### Crystals that contain silicon compared by formation energy, minimum direct gap and density

For 14 crystals that contain silicon, the formation energy, minimum direct gap and density were calculated with MS2 in GPAW 26.7.0, and the results are collected below.

```
crystal,formation energy (eV/atom),minimum direct gap (eV),density (g/cm³)
Ag2SiF6 (Fm-3m),-2.0245,2.757,5.22
SiSn (P-6m2),0.1559,0.577,4.52
ScAuSi (half-Heusler),-0.6066,1.638,7.70
SiGeSn2 (P-4m2),0.1099,0.423,5.06
SnSiO4 (Cmmm),-2.0734,2.676,5.88
SiGe (Pmma),0.0255,0.951,3.92
K2SiF6 (Fm-3m),-3.0462,8.089,2.78
LiAlSi (half-Heusler),-0.2400,2.222,2.00
SiGe (P-6m2),0.0448,1.029,3.91
TiSiO4 (Cmmm),-2.8141,1.502,4.21
SiGe (wurtzite),0.0557,1.001,3.91
Cs2SiF6 (Fm-3m),-3.0697,7.745,3.84
AlSiP (P3m1),-0.4612,2.435,2.33
Rb2SiF6 (Fm-3m),-3.0554,7.833,3.44
```

Crystals with a higher formation energy tend to have a smaller minimum direct gap. Not every pair fits, however. Compared with TiSiO4, AlSiP has the higher formation energy, -0.4612 eV/atom against -2.8141 eV/atom, and still its minimum direct gap of 2.435 eV is larger than the 1.502 eV of TiSiO4. Another counterexample follows from comparing K2SiF6 with Cs2SiF6. Although the formation energy of K2SiF6 is higher (-3.0462 eV/atom against -3.0697 eV/atom), the minimum direct gap of K2SiF6 is larger, with 8.089 eV compared with 7.745 eV for Cs2SiF6. The formation energy falls step by step along K2SiF6 -3.0462 eV/atom, Rb2SiF6 -3.0554 eV/atom, Cs2SiF6 -3.0697 eV/atom, where one element is replaced by the next one down its group.